Computed band gaps for crystals that contain cadmium

This table gives calculated band gaps for 11 crystals that contain cadmium. The calculations used revPBE and were run in GPAW 26.7.0. All structures had been relaxed with r2SCAN before these calculations. No calculation was needed for the mean atomic mass. It is fixed by each formula.

```
crystal      structure  band gap (eV)  mean atomic mass (u)
ZnCdSe2          P-4m2          0.921                  83.9
MgCdGePbO6          R3          0.703                  51.3
MgCdS2            R-3m          1.499                  50.2
MgHfCdGeO6          R3          3.143                  48.4
Cd3Se2S          I-4m2          0.825                  87.9
Cd3SnTe4        P4/mmm          0.000                 120.8
CdCO3             R-3c          2.956                  34.5
Cd2SeS            P3m1          0.860                  84.0
Cd2AsI           P-6m2          0.000                 106.7
Cd2P3I            C2/c          1.140                  74.1
Cd2Hg3Te4Se       Imm2          0.000                 141.6
```

The mean band gap is 2.267 eV among the 3 crystals that contain oxygen and 0.656 eV among the others. On the whole, the band gap drops as the mean atomic mass rises, though not in every case. ZnCdSe2 and MgCdGePbO6 are an exception. ZnCdSe2 has a higher mean atomic mass than MgCdGePbO6 (83.9 u and 51.3 u), but a larger band gap (0.921 eV and 0.703 eV).